Using VASP, the net spin moment per atom, bulk modulus and elastic constant C11 were calculated at the PBE level for 7 crystals of two elements, and the values are summarised in the following table.

| crystal | structure | net moment per atom (μB) | bulk modulus (GPa) | C11 (GPa) |
|---|---|---|---|---|
| VN | rock salt | 0.0 | 315.8 | 612 |
| Ni2Pd | I4/mmm | 0.5 | 181.2 | 276 |
| CoCu2 | I4/mmm | 0.5 | 153.1 | 267 |
| NiPd | WC type | 0.6 | 171.0 | 237 |
| GaCo | CsCl type | 0.0 | 177.4 | 220 |
| Fe3Pd | Cu3Au type | 2.1 | 161.9 | 164 |
| PrMg3 | Fm-3m | 0.6 | 39.5 | 61 |

Values of the elastic constant C11 range from 61 GPa for PrMg3 to 612 GPa for VN. The bulk modulus and the elastic constant C11 broadly increase together across the table. GaCo and CoCu2 depart from this pattern: with 177.4 GPa against 153.1 GPa, GaCo has the higher bulk modulus, yet its elastic constant C11 of 220 GPa is lower than the 267 GPa found for CoCu2.